## Substitution energy and distance to the site's neighbours of point defects in crystals that contain indium

The unnamed code was used with PBEsol to calculate substitution energy and distance to the site's neighbours. The calculations cover 8 point defects in crystals that contain indium. The table below gives the results.

```json
[
  {"crystal": "Al3In", "crystal structure": "I4/mmm", "defect": "Sn-doped, cell of 32 atoms", "substitution energy (eV)": 0.3, "mean distance to neighbours (Å)": 3.0716},
  {"crystal": "In2BiSb", "crystal structure": "–", "defect": "Ge-doped, sheet, cell of 24 atoms", "substitution energy (eV)": 0.7, "mean distance to neighbours (Å)": 2.8979},
  {"crystal": "In6SbP5", "crystal structure": "Cm", "defect": "Si-doped, cell of 36 atoms", "substitution energy (eV)": 1.4, "mean distance to neighbours (Å)": 2.5448},
  {"crystal": "InAs", "crystal structure": "zinc blende", "defect": "W-doped, cell of 32 atoms", "substitution energy (eV)": 3.3, "mean distance to neighbours (Å)": 2.4291},
  {"crystal": "Al3Ga2InP6", "crystal structure": "Cm", "defect": "Zn-doped, cell of 36 atoms", "substitution energy (eV)": 1.1, "mean distance to neighbours (Å)": 2.3482},
  {"crystal": "InP", "crystal structure": "zinc blende", "defect": "Ru-doped, cell of 32 atoms", "substitution energy (eV)": 1.6, "mean distance to neighbours (Å)": 2.2584},
  {"crystal": "InGaZnO4", "crystal structure": "R3m", "defect": "Ge-doped, cell of 28 atoms", "substitution energy (eV)": 1.5, "mean distance to neighbours (Å)": 1.8805},
  {"crystal": "NaInRe2O8", "crystal structure": "I-4", "defect": "N-doped, cell of 24 atoms", "substitution energy (eV)": 3.3, "mean distance to neighbours (Å)": 1.7377}
]
```

The largest distance to the site's neighbours in the table is that of Sn-doped Al3In, 3.0716 Å. The smallest is that of N-doped NaInRe2O8, 1.7377 Å. As a rule, the substitution energy is lower in crystals whose distance to the site's neighbours is larger. W-doped InAs and Ge-doped InGaZnO4 are an example of an exception. Although the distance to the site's neighbours of W-doped InAs is larger, at 2.4291 Å against 1.8805 Å, its substitution energy is higher, at 3.3 eV against 1.5 eV. Each defect is neutral. Its energy is computed for exchange of atoms with the pure elements.